# Calculated mean nearest-neighbour distance and density of crystals of two elements

For 14 crystals of two elements, the mean nearest-neighbour distance and density were calculated with MACE-MPA-0. The calculations were performed with MACE, and the results are collected in the table. The mean atomic mass is not a calculated quantity. It follows directly from the chemical formula.

| crystal | structure | mean nearest-neighbour distance (Å) | density (g/cm³) | mean atomic mass (u) |
|---|---|---|---|---|
| Ni2B | antifluorite | 2.0951 | 7.5 | 42.73 |
| TiCu | P3m1 | 2.6585 | 6.3 | 55.71 |
| ZnNi4 | R-3m | 2.4898 | 8.8 | 60.03 |
| Co3Rh | P-6m2 | 2.4908 | 9.7 | 69.93 |
| BiO2 | P4_2/mnm | 2.2487 | 8.4 | 80.33 |
| PtP2 | C2/c | 2.2638 | 8.4 | 85.68 |
| LuN | rock salt | 2.3701 | 11.8 | 94.49 |
| Hf3N2 | R3m | 2.2418 | 13.5 | 112.70 |
| TmAs | rock salt | 2.8758 | 8.5 | 121.93 |
| SbTe4 | P4/mcc | 2.8727 | 6.1 | 126.43 |
| HgTe | wurtzite | 2.8868 | 7.3 | 164.09 |
| AlW7 | Cmmm | 2.7115 | 17.2 | 164.23 |
| CoW7 | Cmmm | 2.7080 | 18.0 | 168.23 |
| HgPt | P4/mmm | 2.9181 | 18.2 | 197.84 |

The mean nearest-neighbour distance ranges from 2.0951 Å for Ni2B to 2.9181 Å for HgPt. Where the mean nearest-neighbour distance is larger, the mean atomic mass is mostly higher too. Counter to this tendency, the mean atomic mass of TiCu (55.71 u) is lower than that of Hf3N2 (112.70 u), even though the mean nearest-neighbour distance of TiCu is larger (2.6585 Å vs 2.2418 Å). An additional case in which the trend is not obeyed is given by TmAs and CoW7. Of the two, the larger mean nearest-neighbour distance is found for TmAs, at 2.8758 Å versus 2.7080 Å, while the mean atomic mass of TmAs is lower, at 121.93 u versus 168.23 u.